Below you find the elastic constant C12, transverse speed of sound and elastic constant C11 for 7 crystals of two elements. The numbers are calculated values. We used vdW-DF3-opt2 in Quantum ESPRESSO.

| crystal | C12 (GPa) | transverse speed of sound (km/s) | C11 (GPa) |
|---|---|---|---|
| MgB2 (P6/mmm) | 60.1 | 6.80 | 434.1 |
| ZrN (rock salt) | 109.5 | 4.59 | 563.5 |
| Si5Sn (I-4m2) | 28.4 | 3.98 | 153.0 |
| ZnO (rock salt) | 147.0 | 3.15 | 246.6 |
| Zr3C2 (P-3m1) | 96.8 | 3.11 | 320.0 |
| CdSe (zinc blende) | 43.4 | 1.60 | 59.0 |
| HgSe (zinc blende) | 42.9 | 1.24 | 54.8 |

Compare the transverse speed of sound with the elastic constant C11. On the whole, a higher transverse speed of sound comes with a higher elastic constant C11. Take Si5Sn and Zr3C2. The transverse speed of sound of Si5Sn is higher, 3.98 km/s against 3.11 km/s. But its elastic constant C11 is lower, 153.0 GPa against 320.0 GPa.